The table below lists the surface energy, mean nearest-neighbour distance, electron affinity and minimum direct gap of 8 films that contain magnesium, calculated with r2SCAN in VASP.

| crystal | crystal structure | film | surface energy (J/m²) | mean nearest-neighbour distance (Å) | electron affinity (eV) | minimum direct gap (eV) |
|---|---|---|---|---|---|---|
| MgCd2S3(010) | Imm2 | 18.4 Å | 0.49 | 2.47 | 4.2 | 2.4 |
| MgCdS2(11-20) | R-3m | 11.4 Å | 0.85 | 2.53 | 4.0 | 1.3 |
| MgCdSe2(11-20) | R-3m | 3.9 Å | 0.46 | 2.53 | 3.9 | 1.7 |
| Mg2Cd3Te5(11-20) | R3m | 9.2 Å | 0.31 | 2.77 | 3.5 | 2.3 |
| Mg2Sn(111) | antifluorite | 15.6 Å | 0.51 | 2.89 | 2.9 | 1.3 |
| MgF2(101) | rutile | 7.7 Å | 0.92 | 1.94 | 1.8 | 7.0 |
| Mg5ZnO6(010) | Cmmm | 6.3 Å | 1.08 | 2.09 | 1.7 | 4.0 |
| MgO(001) | rock salt | 12.6 Å | 1.10 | 2.09 | 1.1 | 4.3 |

The mean minimum direct gap is 1.9 eV for the 4 entries that contain cadmium and 4.2 eV for all other entries. Crystals with a larger mean nearest-neighbour distance tend to have a smaller minimum direct gap, although the trend is not without exceptions. An exception is Mg2Cd3Te5(11-20). Its mean nearest-neighbour distance (2.77 Å) is larger than that of MgCdS2(11-20) (2.53 Å), yet its minimum direct gap, 2.3 eV, is larger than the 1.3 eV of MgCdS2(11-20).